Table of work function and density of states near the Fermi level for films with (11-20) faces

For 13 films with (11-20) faces, the table gives the work function and density of states near the Fermi level as calculated with LDA. The calculations were run in SIESTA. The calculations start from structures that were relaxed earlier with PBEsol.

\begin{tabular}{lrrrr}
\hline
crystal & crystal structure & film & work function (eV) & DOS within 0.2 eV of the Fermi level (states/eV per atom) \\
\hline
LiTiO2(11-20) & R-3m & 7.2 Å & 2.716 & 0.254 \\
ScB2(11-20) & P6/mmm & 7.8 Å & 3.648 & 0.359 \\
In2NiCu2Au(11-20) & P3m1 & 8.8 Å & 4.555 & 0.407 \\
Si2GeC(11-20) & P3m1 & 5.1 Å & 5.071 & 0.462 \\
MoN(11-20) & WC type & 5.7 Å & 4.465 & 0.473 \\
AlCu(11-20) & R-3m & 8.2 Å & 4.454 & 0.478 \\
InNi2AuBi(11-20) & P3m1 & 8.7 Å & 4.555 & 0.539 \\
NiPdSi(11-20) & P3m1 & 7.9 Å & 4.992 & 0.584 \\
Mg2ZnNiSn2(11-20) & R3m & 4.4 Å & 3.852 & 0.630 \\
WN(11-20) & WC type & 4.3 Å & 4.424 & 0.653 \\
VMoN2(11-20) & P-6m2 & 4.2 Å & 4.419 & 0.905 \\
SrAlGa(11-20) & P-6m2 & 6.6 Å & 3.226 & 1.044 \\
IrRu(11-20) & R-3m & 8.1 Å & 4.633 & 1.279 \\
\hline
\end{tabular}

The two ends of the density of states near the Fermi level column are IrRu(11-20), whose value of 1.279 states/eV per atom is the highest, and LiTiO2(11-20), whose value of 0.254 states/eV per atom is the lowest. For these crystals, the work function does not follow the density of states near the Fermi level in any clear way.